For 16 crystals that contain vanadium, the Fermi velocity and density of states near the Fermi level were calculated with LAK, using VASP, and are collected in the following table. The crystal structures had been relaxed with PBEsol before these calculations were made.

| crystal | mean Fermi velocity (×10⁵ m/s) | DOS within 0.2 eV of the Fermi level (states/eV per atom) |
|---|---|---|
| VCuSeS (Pmm2) | 2.987 | 0.174 |
| HfVN2 (P4/mmm) | 6.034 | 0.263 |
| TaVN2 (P3m1) | 3.148 | 0.286 |
| VB2 (P6/mmm) | 5.282 | 0.371 |
| V2C (CdI2 type) | 2.396 | 0.371 |
| TiVC2 (R-3m) | 4.449 | 0.395 |
| TiVCN (R3m) | 4.511 | 0.396 |
| VCrCN (P4/mmm) | 4.426 | 0.461 |
| V2CO (R-3m) | 4.279 | 0.462 |
| VMoN2 (Pmm2) | 3.955 | 0.468 |
| VMnSb2 (P-3m1) | 4.514 | 0.474 |
| HfVSiC (R3m) | 3.872 | 0.485 |
| VRh3 (Cu3Au type) | 5.237 | 0.529 |
| VMnAs2 (P-3m1) | 3.258 | 0.577 |
| VMoN2 (R-3m) | 4.103 | 0.786 |
| HfV (WC type) | 2.880 | 0.791 |

When the crystals are compared by density of states near the Fermi level and by Fermi velocity, no clear connection between the two is found.

It should be kept in mind that these calculations do not establish whether every crystal listed can be made. Some are known only on paper.